**Maximum shift of a host atom, defect formation energy and outward shift of the neighbours computed for point defects in crystals that contain antimony**

We collect here the maximum shift of a host atom, defect formation energy and outward shift of the neighbours of 11 point defects in crystals that contain antimony. Each value was computed with SevenNet-0 using SevenNet.

```
crystal	crystal structure	defect	max. shift of a host atom (Å)	defect formation energy (eV)	mean outward shift of neighbours (Å)
Al2SbAs	R3m	Sb vacancy, cell of 27 atoms	0.7	2.035	-0.39
BiSbTe2Se	–	Se-on-Sb antisite, sheet, cell of 20 atoms	0.2	0.719	0.07
SrCuSb	P6_3/mmc	Sb vacancy, cell of 23 atoms	0.3	2.247	0.26
BiSbTe3	–	Sb-on-Bi antisite, sheet, cell of 20 atoms	0.1	0.294	-0.05
InBi2SbTe6	–	Sb-on-Bi antisite (site 1 of 2), sheet, cell of 20 atoms	0.1	0.264	-0.05
Al4Sb2AsP	R3m	Sb-on-Al antisite (next to 1 As and 3 P), cell of 32 atoms	0.2	1.422	0.20
GaIn2Sb3	P3m1	Sb-on-In antisite (site 1 of 2), cell of 24 atoms	0.1	0.639	0.06
In2SbAs	P3m1	In vacancy (next to 1 As and 3 Sb), cell of 35 atoms	0.4	1.136	-0.37
Ga2SbAs	R3m	Sb vacancy, cell of 27 atoms	0.7	1.645	-0.45
GaInSb2	P-4m2	Ga-on-Sb antisite, cell of 32 atoms	0.2	0.683	-0.13
ZnSb2O4	P4_2/mbc	O vacancy (next to 2 Sb and 1 Zn), cell of 27 atoms	0.3	3.385	-0.12
```

- Across the table, the defect formation energy is highest for the O vacancy in ZnSb2O4 and lowest for the Sb-on-Bi antisite in InBi2SbTe6. The two values are 3.385 eV and 0.264 eV.
- Where the maximum shift of a host atom is larger, the defect formation energy is usually higher as well.
- The trend does not hold for the Sb vacancy in Ga2SbAs relative to the O vacancy in ZnSb2O4. The maximum shift of a host atom is larger for the Sb vacancy in Ga2SbAs (0.7 Å) than for the O vacancy in ZnSb2O4 (0.3 Å). The defect formation energy of the Sb vacancy in Ga2SbAs (1.645 eV) is nonetheless lower than that of the O vacancy in ZnSb2O4 (3.385 eV).
- A mean defect formation energy of 0.426 eV is found for the 3 crystals that contain tellurium. The other crystals give a mean of 1.649 eV.

Each defect is taken as neutral. Its energy is defined for atoms exchanged with the pure elements.